Table: Poisson's ratio, transverse speed of sound, minimum optical phonon frequency and longitudinal speed of sound of crystals that contain gallium

Here are Poisson's ratio, transverse speed of sound, minimum optical phonon frequency and longitudinal speed of sound for 10 crystals that contain gallium. None of these are measured. They were calculated with AM05 in SIESTA.

```
crystal     structure  Poisson's ratio  transverse speed of sound (km/s)  min. optical phonon at Γ (cm⁻¹)  longitudinal speed of sound (km/s)
GaBN2           P-4m2           0.2192                             5.813                           338.85                                 9.7
GaAs         wurtzite           0.2374                             2.859                            55.77                                 4.9
Ga2SbP          P-4m2           0.2366                             2.817                            68.65                                 4.8
AlGaInAs3        P3m1           0.2616                             2.721                            44.88                                 4.8
YGaN2           P-4m2           0.3864                             2.463                           158.60                                 5.7
GaCu6Sb          Pmm2           0.3351                             2.359                            91.10                                 4.7
Ga2InSb3         Imm2           0.2547                             2.242                            47.10                                 3.9
Ga2CdO4           I-4           0.3405                             2.178                           102.16                                 4.4
AlGaIn2Sb4      P-42m           0.2517                             2.145                            41.71                                 3.7
Mg2GaAgTe4      I-42m           0.3467                             1.670                            38.66                                 3.4
```

The highest minimum optical phonon frequency in the table belongs to GaBN2. The lowest belongs to Mg2GaAgTe4. Minimum optical phonon frequency and longitudinal speed of sound tend to go together. Where the minimum optical phonon frequency is higher, the longitudinal speed of sound is usually higher too. Compare Ga2CdO4 with GaAs. Ga2CdO4 has the higher minimum optical phonon frequency: 102.16 cm⁻¹ against 55.77 cm⁻¹. Its longitudinal speed of sound is lower, though: 4.4 km/s against 4.9 km/s. Keep in mind that some of these crystals exist only on paper. The calculations do not show which ones can be made.